**On the minimum direct gap and effective electron mass of crystals that contain niobium**

The table lists minimum direct gap and effective electron mass for 8 crystals that contain niobium, calculated with PBEsol in VASP 6.6.1.

| crystal | structure | minimum direct gap (eV) | electron mass (mₑ) |
|---|---|---|---|
| NbAlO4 | C2/m | 3.83 | 1.29 |
| Li2NbPO6 | R3 | 3.40 | 1.73 |
| NbInSi2O8 | I-4m2 | 3.20 | 1.56 |
| Ta2NbTl3B2O12 | Amm2 | 2.25 | 0.67 |
| Nb2O5 | Pmm2 | 2.09 | 0.56 |
| SrLi2TaNbO7 | I4mm | 2.00 | 0.42 |
| NbPb2BiO6 | Pmm2 | 1.62 | 0.54 |
| K6NbSbSe8 | R3 | 1.43 | 0.49 |

Broadly, a crystal with a larger effective electron mass also has a larger minimum direct gap. An exception: Li2NbPO6 has the larger effective electron mass (1.73 mₑ against 1.29 mₑ for NbAlO4) but a smaller minimum direct gap (3.40 eV against 3.83 eV). Values of effective electron mass run from 0.42 mₑ (SrLi2TaNbO7) up to 1.73 mₑ (Li2NbPO6).